### Crystals that contain phosphorus: calculated band gaps

In a series of FLEUR calculations with LDA (VWN), the band gaps were determined for 9 crystals that contain phosphorus, and the table summarizes the outcome. Before these calculations, the crystal structures had been relaxed with r2SCAN. The mean atomic mass in the table is not a result of the calculations but follows directly from the chemical formula.

```
crystal,structure,band gap (eV),mean atomic mass (u)
LaCdPO,R-3m,1.125,75
ZnGeP2,I-42d,1.088,50
BP,R-3m,0.735,21
B2SbP,P-4m2,0.572,44
Al4PN3,Pm,0.553,23
In2SbP,P-4m2,0.000,96
AlP,rock salt,0.000,29
SrPd2BiP,I4mm,0.000,108
LiFeP,P4/nmm,0.000,31
```

The values of mean atomic mass give no useful indication of the band gap within this set of crystals.